# Data set of work function, mean nearest-neighbour distance and surface energy for films with (110) faces

The table below contains 12 films with (110) faces. For each of them it gives the work function, mean nearest-neighbour distance and surface energy, which were calculated with PBEsol using GPAW 26.7.0.

| crystal | crystal structure | film | work function (eV) | mean nearest-neighbour distance (Å) | surface energy (J/m²) |
|---|---|---|---|---|---|
| Ag5Au4(110) | I4/mmm | 18.3 Å | 4.8 | 2.86 | 1.1 |
| Ta(110) | bcc | 7.0 Å | 4.9 | 2.79 | 2.6 |
| Ag(110) | fcc | 5.7 Å | 4.3 | 2.78 | 1.2 |
| SnS(110) | rock salt | 10.1 Å | 4.0 | 2.74 | 0.5 |
| Li2Au5(110) | C2/m | 8.0 Å | 4.5 | 2.70 | 1.2 |
| Pd(110) | fcc | 5.5 Å | 5.1 | 2.68 | 2.0 |
| Li3Ag2(110) | P4/mmm | 6.7 Å | 3.5 | 2.66 | 0.7 |
| AlSb(110) | zinc blende | 6.5 Å | 5.0 | 2.66 | 0.7 |
| InAs(110) | rock salt | 4.0 Å | 4.7 | 2.63 | 0.5 |
| AlRu(110) | CsCl type | 6.3 Å | 4.8 | 2.56 | 2.5 |
| Ga4Pt(110) | Ccce | 7.6 Å | 4.3 | 2.50 | 0.8 |
| NbFeCoSi(110) | F-43m | 6.2 Å | 4.4 | 2.43 | 2.2 |

Of all crystals in the table, Ag5Au4(110) has the largest mean nearest-neighbour distance (2.86 Å) and NbFeCoSi(110) the smallest (2.43 Å). In this table, the work function and the mean nearest-neighbour distance show no clear relation to each other.